Calculated band gap and bulk modulus of crystals that contain aluminium

This table contains calculated band gap and bulk modulus for 10 crystals that contain aluminium. Method: LDA. Code: the unnamed code. The column of mean atomic mass is obtained directly from the composition.

```
crystal	band gap (eV)	bulk modulus (GPa)	mean atomic mass (u)
Al2Cu (I4/mcm)	0.00	115	39
Ti3Al (P6_3/mmc)	0.00	129	43
Al2Cu (P4/mmm)	0.00	106	39
AuAl2 (fluorite)	0.00	121	84
AlSb (zinc blende)	1.12	56	74
Al4C3 (R-3m)	1.31	173	21
AlSiCN (P3m1)	3.27	218	20
ScAlMgO4 (R3m)	4.48	186	23
AlCl3 (C2/m)	4.91	19	33
MgAl2O4 (spinel)	5.52	203	20
```

Crystals with a higher bulk modulus tend to have a lower mean atomic mass. A deviation: AuAl2 has bulk modulus 121 GPa and mean atomic mass 84 u, while AlCl3 has bulk modulus 19 GPa and mean atomic mass 33 u. Although the bulk modulus of AuAl2 is higher, its mean atomic mass is higher. AlSiCN has the highest bulk modulus in the table, 218 GPa. The lowest is that of AlCl3, 19 GPa. The band gaps obtained with LDA are as a rule smaller than measured band gaps.